Table of densities of states near the Fermi level for crystals of two elements

We computed the densities of states near the Fermi level of 6 crystals of two elements at the optB88-vdW level in CP2K, and the table gathers the values. The geometries used throughout were relaxed beforehand with rev-vdW-DF2, a different method from the one used for the properties. The mean atomic mass is not produced by the calculations but is fixed by the formula.

| crystal | structure | mean atomic mass (u) | DOS within 0.2 eV of the Fermi level (states/eV per atom) |
|---|---|---|---|
| Ca2N | R-3m | 31.4 | 0.30 |
| Sr2N | R-3m | 63.1 | 0.33 |
| PdSe2 | CdI2 type | 88.1 | 0.41 |
| PdSe2 | P6_3/mmc | 88.1 | 0.56 |
| Ba2N | R-3m | 96.2 | 0.65 |
| WSe3 | ReO3 type | 105.2 | 0.71 |

Looking at the density of states near the Fermi level, the largest value belongs to WSe3 (0.71 states/eV per atom) and the smallest to Ca2N (0.30 states/eV per atom). Broadly, where the mean atomic mass is higher, the density of states near the Fermi level is higher too. In the series Ca2N 0.30 states/eV per atom, Sr2N 0.33 states/eV per atom, Ba2N 0.65 states/eV per atom, where only one element changes down its group, the density of states near the Fermi level increases step by step.